Calculated density of states near the Fermi level, distance to the site's neighbours and change in volume per atom for point defects in crystals that contain tantalum

Using the unnamed code at the HSE06 level, we computed the density of states near the Fermi level, distance to the site's neighbours and change in volume per atom of 11 point defects in crystals that contain tantalum. The table collects these results.

| crystal | crystal structure | defect | DOS within 0.4 eV of the Fermi level (states/eV per atom) | mean distance to neighbours (Å) | change in volume (%) |
|---|---|---|---|---|---|
| TaC | rock salt | Ti-doped, cell of 54 atoms | 0.230 | 2.22 | -0.27 |
| Ta2Si | I4/mcm | Cu-doped, cell of 24 atoms | 0.431 | 2.60 | 0.00 |
| Ta | bcc | 3.12% Y | 1.073 | 2.97 | 1.32 |
| TaMoN | P4/nmm | 6.25% As | 0.230 | 2.41 | 2.68 |
| Ta2GaC | P6_3/mmc | Hg-doped, cell of 32 atoms | 0.298 | 3.00 | 1.28 |
| Ba3TiTa2O9 | P-3m1 | S-doped, cell of 45 atoms | 0.214 | 2.33 | 2.62 |
| TaV2 | cubic Laves | Sc-doped, cell of 24 atoms | 1.033 | 3.07 | 2.10 |
| TaAlCo2 | Heusler | Zr-doped, cell of 32 atoms | 0.272 | 2.63 | 0.94 |
| TaPd3 | I4/mmm | Au-doped, cell of 36 atoms | 0.277 | 2.80 | 0.43 |
| Mg2TaPt3 | P4/mmm | Zn-doped, cell of 24 atoms | 0.333 | 2.78 | -0.75 |
| Ta3Au | Pm-3n | Pt-doped, cell of 32 atoms | 0.856 | 2.89 | -0.31 |

The distance to the site's neighbours ranges from 2.22 Å for Ti-doped TaC to 3.07 Å for Sc-doped TaV2. In most cases, the crystal with the higher density of states near the Fermi level also has the larger distance to the site's neighbours. A counterexample is found in Cu-doped Ta2Si and Au-doped TaPd3: 0.431 states/eV per atom against 0.277 states/eV per atom in density of states near the Fermi level, so Cu-doped Ta2Si has the higher density of states near the Fermi level, but 2.60 Å against 2.80 Å in distance to the site's neighbours, so its distance to the site's neighbours is smaller. Pt-doped Ta3Au and Hg-doped Ta2GaC likewise do not follow the pattern, because Pt-doped Ta3Au combines the higher density of states near the Fermi level (0.856 states/eV per atom versus 0.298 states/eV per atom) with a distance to the site's neighbours that is smaller (2.89 Å versus 3.00 Å).